Here 15 sheets that contain iodine are set side by side by their energy above the bulk, mean nearest-neighbour distance and layer spacing. Every value was computed with PET-OMat-S+D3(BJ) using UPET.

| crystal | form | energy above the bulk (J/m²) | mean nearest-neighbour distance (Å) | layer spacing (Å) |
|---|---|---|---|---|
| SI2O6 | 2 layers | 0.245 | 1.72 | 4.157 |
| Hg3AsSe3SI | 3 layers | 0.452 | 2.53 | 4.847 |
| CrI2 | 2 layers | 0.271 | 2.73 | 6.620 |
| BiSbSe2I2 | 2 layers | 0.445 | 2.85 | 6.750 |
| InTeI | 2 layers | 0.265 | 2.90 | 6.848 |
| ThTe2I2 | 3 layers | 0.304 | 2.99 | 7.136 |
| CdI2 | 4 layers | 0.219 | 3.00 | 6.878 |
| SbI3 | 3 layers | 0.217 | 3.02 | 6.850 |
| Bi2I5Br | 2 layers | 0.190 | 3.02 | 6.904 |
| BiSbI6 | 2 layers | 0.212 | 3.04 | 6.878 |
| MgPb3I8 | 2 layers | 0.198 | 3.11 | 6.952 |
| BiTeI | 3 layers | 0.294 | 3.11 | 6.873 |
| CaPb3I8 | 2 layers | 0.198 | 3.18 | 6.956 |
| SnPbI4 | 3 layers | 0.187 | 3.20 | 6.994 |
| PbI2 | 2 layers | 0.196 | 3.24 | 7.005 |

There is a general trend linking the two properties. Crystals whose mean nearest-neighbour distance is larger mostly have a layer spacing that is larger too. The comparison between BiTeI and ThTe2I2 breaks the pattern. The mean nearest-neighbour distance is 3.11 Å for BiTeI and 2.99 Å for ThTe2I2, but the layer spacing of BiTeI, 6.873 Å, is smaller than the 7.136 Å found for ThTe2I2. The largest layer spacing in the table belongs to ThTe2I2, at 7.136 Å, while SI2O6 sits at the other end with 4.157 Å.